I have now computed band gap and formation energy for 14 crystals that contain zinc with LDA, running VASP, and the results are collected in the following table.

| crystal | band gap (eV) | formation energy (eV/atom) |
|---|---|---|
| ZnCo2Ag (C2/m) | 0.000 | 0.2337 |
| Zn2GeS4 (I-42m) | 2.317 | -0.6845 |
| Mn6ZnCuN2 (P4/mmm) | 0.000 | -0.2960 |
| MgZn4Te5 (I-4m2) | 1.396 | -0.4711 |
| ZnCdAsCl (P3m1) | 0.000 | -0.4213 |
| MgZn3Sn2Se6 (P31m) | 0.151 | -0.5046 |
| Zn5CdSe6 (P3m1) | 0.842 | -0.6224 |
| Zn5CdO6 (P3m1) | 0.169 | -1.6124 |
| MnZnTe2 (P-4m2) | 0.000 | 0.0228 |
| ZnCd3TeSe3 (R3m) | 0.476 | -0.4977 |
| Zn3BeCd4O8 (Pm) | 0.162 | -1.5446 |
| ZnSnN2 (Pm) | 0.000 | -0.1941 |
| MgZn3Cd2Se6 (P31m) | 1.001 | -0.6913 |
| Mg2Zn (antifluorite) | 0.000 | 0.0420 |

On the whole, a smaller band gap is mostly found in the crystals whose formation energy is higher. I note an exception in MgZn4Te5 compared with Zn3BeCd4O8: its formation energy is higher (-0.4711 eV/atom versus -1.5446 eV/atom), while its band gap is larger (1.396 eV versus 0.162 eV). The 6 crystals that contain cadmium have a mean formation energy of -0.8983 eV/atom, while the others average -0.2315 eV/atom.